The table lists the band gap, density of states near the Fermi level and volume per atom of 16 crystals of space group C2/m, calculated with HSE06 in the unnamed plane-wave code.

| crystal | band gap (eV) | DOS within 0.2 eV of the Fermi level (states/eV per atom) | volume per atom (Å³) |
|---|---|---|---|
| Ni3Sn4 | 0.00 | 0.3 | 17.6 |
| NiCuAg2Sn4 | 0.00 | 0.3 | 20.4 |
| NbW4Mo | 0.00 | 0.3 | 16.0 |
| TaIr5 | 0.00 | 0.6 | 14.5 |
| NbMoSi4 | 0.00 | 0.2 | 13.9 |
| RuGe | 0.00 | 0.4 | 15.0 |
| TaPt5 | 0.00 | 0.4 | 15.4 |
| TiMoSi4 | 0.00 | 0.2 | 13.6 |
| TaCu5 | 0.00 | 0.3 | 13.0 |
| Al5Ni | 0.00 | 0.3 | 14.7 |
| VMoSi4 | 0.00 | 0.3 | 12.9 |
| TiAl5 | 0.00 | 0.5 | 16.2 |
| NiCuAu2Sn4 | 0.00 | 0.3 | 20.1 |
| Al5Ag | 0.00 | 0.4 | 16.6 |
| TaAg5 | 0.00 | 0.4 | 17.5 |
| NiCuPd2Sn4 | 0.00 | 0.3 | 18.9 |

The density of states near the Fermi level and the volume per atom appear unrelated for these crystals. Averaged over the 4 crystals that contain tin, the volume per atom is 19.2 Å³, against 14.9 Å³ for the rest. The largest volume per atom belongs to NiCuAg2Sn4 (20.4 Å³) and the smallest to VMoSi4 (12.9 Å³).